## The minimum direct gaps of crystals that contain zinc from calculation

Below are the minimum direct gaps of 16 crystals that contain zinc, obtained from HSE06@PBE calculations in GPAW. The crystal structures had been relaxed beforehand with r2SCAN. The mean atomic mass requires no calculation, since the formula alone fixes it. These calculations say nothing about whether each crystal can be made. Some of them exist only on paper.

| crystal | structure | mean atomic mass (u) | minimum direct gap (eV) |
|---|---|---|---|
| Zn7HgTe8 | Pm | 104.94 | 1.63 |
| Zn4TeSe3 | P-43m | 78.25 | 1.95 |
| ZnAlInTe2S2 | C2 | 75.21 | 1.72 |
| Zn6TeSe3S2 | P2 | 68.41 | 1.25 |
| Zn2CdWO6 | Imm2 | 52.30 | 3.01 |
| Sr4MgZnN4 | Cmmm | 49.62 | 1.05 |
| MgZn2CdS4 | Amm2 | 49.46 | 2.92 |
| Zn2CdO3 | I-4m2 | 48.53 | 1.72 |
| ZnTeO4 | P2/c | 42.83 | 3.00 |
| Zn4AlInO7 | P6_3/mmc | 39.64 | 3.10 |
| ZnGe3O7 | C2 | 35.93 | 4.22 |
| MgZn2O3 | P6_3mc | 33.84 | 3.19 |
| Mg3ZnSi2Sn2O12 | P1 | 31.19 | 4.42 |
| MgZnSiO4 | Imma | 25.97 | 5.21 |
| ZnAl2SiN4 | Pm | 25.43 | 4.01 |
| Mg3ZnO4 | P-6m2 | 25.29 | 4.48 |

No crystal in the table exceeds MgZnSiO4 in minimum direct gap, at 5.21 eV, and none falls below Sr4MgZnN4, at 1.05 eV. Ordered by minimum direct gap, the crystals fall roughly into the reverse order of mean atomic mass. The trend does not hold for Zn4TeSe3 relative to Sr4MgZnN4. The minimum direct gap is larger for Zn4TeSe3 (1.95 eV) than for Sr4MgZnN4 (1.05 eV), while the mean atomic mass is higher for Zn4TeSe3 (78.25 u) than for Sr4MgZnN4 (49.62 u). Another counterexample concerns Zn2CdWO6 and Zn2CdO3. Although Zn2CdWO6 has the larger minimum direct gap of the two (3.01 eV versus 1.72 eV), its mean atomic mass is higher (52.30 u versus 48.53 u). A mean minimum direct gap of 4.55 eV is found for the 3 crystals that contain silicon, compared with 2.56 eV for all others.